**Data on shear modulus and Debye temperature for crystals of four elements**

Calculations with PET-OMAD-S in UPET 0.3.1 give the shear modulus and Debye temperature of 9 crystals of four elements, collected in the table.

```
crystal               shear modulus (GPa)  elastic Debye temperature (K)
Ti3TaNb2C6 (P2/m)                  157.63                            683
ZrHf2Ti2N5 (Imm2)                  141.74                            579
NbSi3Ge2C2 (Cm)                     75.11                            527
TiNbAl12W2 (Pmmm)                   82.72                            508
ZrHf2Si3N8 (P1)                     71.08                            482
CdSiAsP (I2_12_12_1)                33.54                            319
Zr2Pd12Si3Ge (P-6)                  39.58                            272
Y3ScPt4Sb4 (P-43m)                  51.36                            271
KNa3Mg4Sb4 (I4mm)                   13.65                            218
```

The highest Debye temperature belongs to Ti3TaNb2C6 (683 K), the lowest to KNa3Mg4Sb4 (218 K). A higher Debye temperature mostly goes with a higher shear modulus.

CdSiAsP departs from this trend: its Debye temperature of 319 K exceeds the 271 K of Y3ScPt4Sb4, yet its shear modulus of 33.54 GPa is lower than the 51.36 GPa of Y3ScPt4Sb4. The mean Debye temperature is 590 K among the 3 crystals that contain titanium and 348 K among the others.